### Density of states near the Fermi level, defect formation energy and maximum shift of a host atom of aluminium vacancies

The table below lists 10 aluminium vacancies with their density of states near the Fermi level, defect formation energy and maximum shift of a host atom, all calculated with PBE in Quantum ESPRESSO.

```
crystal    crystal structure                                                                             defect  DOS within 0.4 eV of the Fermi level (states/eV per atom)  defect formation energy (eV)  max. shift of a host atom (Å)
KLaAl8                  C2/m                                         Al vacancy (site 1 of 4), cell of 29 atoms                                                      0.352                         1.028                            0.5
Al3Co                 P4/mmm                                        Al vacancy (13-fold site), cell of 31 atoms                                                      0.517                         1.619                            0.1
Al2Ga4PN5               P3m1                                         Al vacancy (site 2 of 2), cell of 35 atoms                                                      0.150                         6.364                            0.6
BaAlGe                 P-6m2                                                       Al vacancy, cell of 23 atoms                                                      0.552                         0.949                            0.1
Ti2NbAl5                Pmm2  Al vacancy (site 3 of 5), −3% biaxial strain in the (100) plane, cell of 31 atoms                                                      0.596                         1.590                            0.1
Nb6AlSb                 Pm-3                                                       Al vacancy, cell of 31 atoms                                                      1.140                         4.294                            0.0
Ti2AlN              P6_3/mmc                                                       Al vacancy, cell of 31 atoms                                                      0.563                         3.108                            0.0
BaAlCdSi2               P3m1                                                       Al vacancy, cell of 29 atoms                                                      0.364                         0.329                            2.8
Zr10Al6O               P-31m                                                       Al vacancy, cell of 33 atoms                                                      0.871                         2.161                            0.3
TiAl                 WC type                                                       Al vacancy, cell of 35 atoms                                                      1.129                         1.887                            0.0
```

There is a tendency for the maximum shift of a host atom to be smaller where the density of states near the Fermi level is higher. The Al vacancy in Zr10Al6O and the Al vacancy in Al3Co go against this: the density of states near the Fermi level of the Al vacancy in Zr10Al6O is higher (0.871 states/eV per atom against 0.517 states/eV per atom), yet its maximum shift of a host atom is larger (0.3 Å against 0.1 Å). The defect energies are for neutral defects, with atoms exchanged against the pure elements.